The table below lists band gaps for 9 crystals of space group I4/mcm, calculated with rSCAN in VASP 6.6.1. Structures were not relaxed at this level but taken from a PBEsol relaxation. Unlike the other columns, mean atomic mass follows from the formula and was not calculated.

| crystal | mean atomic mass (u) | band gap (eV) |
|---|---|---|
| CsPbI3 | 144 | 1.69 |
| InTlTe2 | 144 | 0.45 |
| Hf2Ge | 143 | 0.00 |
| Hf2Ga | 142 | 0.00 |
| Hf2Si | 128 | 0.00 |
| FeGe2 | 67 | 0.00 |
| CaPdF4 | 37 | 1.40 |
| SrTiO3 | 37 | 2.33 |
| CaFeF4 | 29 | 1.01 |

Knowing the band gap of a crystal here tells you little about its mean atomic mass. Mean band gap: 0.00 eV for the 3 crystals that contain hafnium, 1.15 eV for the remaining ones.